Band gaps of 6 crystals that contain tellurium, from N12-SX calculations in VASP. Structures were relaxed beforehand with r2SCAN+rVV10. Mean atomic mass comes from the formula alone.

| crystal | mean atomic mass (u) | band gap (eV) |
|---|---|---|
| TlGeTe3 (P-31m) | 131.96 | 0.00 |
| Nb2Te2SeS (P3m1) | 92.01 | 0.00 |
| Sn2Te2SeS (P3m1) | 100.61 | 0.00 |
| GaGeTe3 (P-31m) | 105.03 | 0.58 |
| InGeTe3 (P-31m) | 114.05 | 1.04 |
| AlGeTe3 (P-31m) | 96.48 | 1.71 |

Band gap goes up and down along AlGeTe3 1.71 eV, GaGeTe3 0.58 eV, InGeTe3 1.04 eV, TlGeTe3 0.00 eV, where one element moves down its group. Mean atomic mass shows no clear dependence on band gap among these crystals.